Computed values for crystals of three elements: volume per atom, elastic constant C13 and bulk modulus

The volume per atom, elastic constant C13 and bulk modulus of 13 crystals of three elements are shown below. They were computed with UPET 0.3.1 at the PET-OMAD-S level.

| crystal | structure | volume per atom (Å³) | C13 (GPa) | bulk modulus (GPa) |
|---|---|---|---|---|
| Y3Mg2Sn | P-3m1 | 25.697 | 17 | 48.66 |
| GaIn3Sb4 | P3m1 | 33.074 | 23 | 42.34 |
| Zn2TeSe | R3m | 25.164 | 32 | 54.44 |
| HgCdSe2 | R3m | 28.464 | 36 | 50.80 |
| GaIn2Te3 | P-3m1 | 27.499 | 37 | 46.78 |
| La3C2I | P-3m1 | 24.325 | 54 | 72.47 |
| LiNbO3 | R3c | 10.517 | 68 | 110.66 |
| NaCoO2 | R-3m | 9.299 | 90 | 151.87 |
| ScTaC2 | R-3m | 11.444 | 122 | 225.28 |
| NbAl2Ru3 | P4/mmm | 13.975 | 123 | 214.27 |
| Nb3Al2W3 | R32 | 16.051 | 144 | 191.52 |
| Zr3Hf4N7 | R-3m | 11.550 | 188 | 254.49 |
| HfTa5C6 | P-3m1 | 11.123 | 215 | 293.83 |

The lowest elastic constant C13 is found for Y3Mg2Sn, with 17 GPa. The highest is found for HfTa5C6, with 215 GPa. Most crystals with a higher elastic constant C13 also show a higher bulk modulus. GaIn2Te3 and Zn2TeSe are an exception. GaIn2Te3 has the higher elastic constant C13 (37 GPa against 32 GPa). Yet its bulk modulus is lower, at 46.78 GPa against 54.44 GPa.